The table lists 6 crystals of the NiAs type. For each one it gives the volume per atom, formation energy and lattice parameter c. All values were calculated with PW91 in Quantum ESPRESSO 7.5.

| crystal | volume per atom (Å³) | formation energy (eV/atom) | c (Å) |
|---|---|---|---|
| NbCu | 16.7 | 0.55 | 4.7353 |
| SiC | 8.5 | 0.53 | 4.7564 |
| CuBi | 21.9 | 0.10 | 5.1850 |
| CuSn | 19.3 | -0.02 | 5.0689 |
| AlCu | 15.6 | -0.07 | 4.8594 |
| NbN | 10.7 | -1.18 | 5.5691 |

The formation energy is highest for NbCu (0.55 eV/atom) and lowest for NbN (-1.18 eV/atom). Crystals with a larger lattice parameter c tend to have a lower formation energy. Take CuBi and AlCu. The lattice parameter c of CuBi is larger (5.1850 Å vs. 4.8594 Å), but its formation energy is higher (0.10 eV/atom vs. -0.07 eV/atom). This goes against the trend.